The table below lists lattice parameter b and lattice parameter a for 8 crystals of space group P1 that contain germanium, all calculated with r2SCAN in GPAW 26.7.0.

\begin{tabular}{lrr}
\hline
crystal & b (Å) & a (Å) \\
\hline
Si3Ge2Sn3 & 6.274 & 6.217 \\
ZrGe2S2O4 & 5.731 & 4.903 \\
SiGe & 5.903 & 5.787 \\
SiGeSnO6 & 5.185 & 4.876 \\
Be2SiGeAs2P2 & 5.268 & 5.267 \\
Cd2GeSnAsP3 & 5.907 & 5.874 \\
Si3GeN4O2 & 5.297 & 4.927 \\
Si2GeSnO8 & 5.203 & 5.105 \\
\hline
\end{tabular}

In most cases, a crystal whose lattice parameter a is larger also has a larger lattice parameter b. Be2SiGeAs2P2 runs against this tendency: its lattice parameter a of 5.267 Å is larger than that of ZrGe2S2O4 (4.903 Å), yet its lattice parameter b, 5.268 Å, is smaller than the 5.731 Å of ZrGe2S2O4.